# Crystals that contain aluminium: calculated Poisson's ratio, longitudinal speed of sound and volume per atom

For 14 crystals that contain aluminium we calculated the Poisson's ratio, longitudinal speed of sound and volume per atom with PBEsol, using VASP 6.6.1. The results are collected in the table below.

```
crystal             Poisson's ratio  longitudinal speed of sound (km/s)  volume per atom (Å³)
Ti2AlB6 (R-3m)                 0.15                               11.37                  8.38
AlB2P3 (I-4m2)                 0.22                                9.60                 14.21
Sc2AlInN4 (P4/mmm)             0.22                                8.43                 11.01
YSc2Al3N6 (C2/m)               0.22                                9.37                 10.45
YSc2AlN4 (Cm)                  0.23                                8.53                 11.28
Al5BSb6 (P3m1)                 0.28                                4.67                 27.44
AlGa2Co2 (P-3m1)               0.29                                5.98                 13.24
AlIn4P5 (I-4m2)                0.29                                5.16                 24.31
AlIn3Sb2P2 (Cmm2)              0.29                                4.27                 28.32
ScAl5N6 (P3m1)                 0.30                                9.61                 11.08
AlCuIr (P3m1)                  0.31                                5.12                 13.43
AlMo3 (P4/mmm)                 0.35                                6.17                 15.17
TiTaAlW (F-43m)                0.36                                4.84                 15.98
Al2NiPt (P4/mmm)               0.36                                5.19                 13.02
```

The table shows an inverse tendency between volume per atom and longitudinal speed of sound. A larger volume per atom mostly comes with a lower longitudinal speed of sound. AlB2P3 and Sc2AlInN4 go against this tendency. The volume per atom of AlB2P3 (14.21 Å³) is larger than that of Sc2AlInN4 (11.01 Å³), yet its longitudinal speed of sound (9.60 km/s) is higher than the longitudinal speed of sound of Sc2AlInN4 (8.43 km/s). ScAl5N6 and YSc2Al3N6 form a further exception. ScAl5N6 has 11.08 Å³ for its volume per atom and YSc2Al3N6 has 10.45 Å³, so the volume per atom of ScAl5N6 is larger. Even so, ScAl5N6 has a longitudinal speed of sound of 9.61 km/s, which is higher than the 9.37 km/s of YSc2Al3N6.